The table below lists the bulk modulus and shear modulus of 11 crystals of three elements, all calculated with LDA in the unnamed code.

| crystal | structure | bulk modulus (GPa) | shear modulus (GPa) |
|---|---|---|---|
| TiNbN2 | C2/m | 334.2 | 179.83 |
| TiSi5N8 | I-4 | 248.6 | 100.42 |
| Hf4CN2 | I4/mmm | 240.8 | 129.60 |
| Sc3In2N5 | R-3m | 214.4 | 125.74 |
| PdPtSi2 | Pmc2_1 | 192.0 | 78.01 |
| ZrHfC | Pmn2_1 | 181.9 | 89.14 |
| Ga2InN3 | P3m1 | 176.6 | 83.70 |
| ZnIn2O4 | spinel | 164.9 | 64.17 |
| CePdSn | half-Heusler | 100.7 | 35.77 |
| ZnHg2Te3 | Imm2 | 49.6 | 17.97 |
| Li2BrCl | R-3m | 36.6 | 23.99 |

With 334.2 GPa, TiNbN2 shows the highest bulk modulus in the table, while the lowest bulk modulus, 36.6 GPa, belongs to Li2BrCl. In most cases, a higher bulk modulus goes together with a higher shear modulus. Compared with Hf4CN2, TiSi5N8 has a higher bulk modulus (248.6 GPa vs. 240.8 GPa) and still a lower shear modulus (100.42 GPa vs. 129.60 GPa), contrary to the trend. A mean bulk modulus of 242.9 GPa is found for the 5 entries that contain nitrogen, while the remaining entries give 121.0 GPa.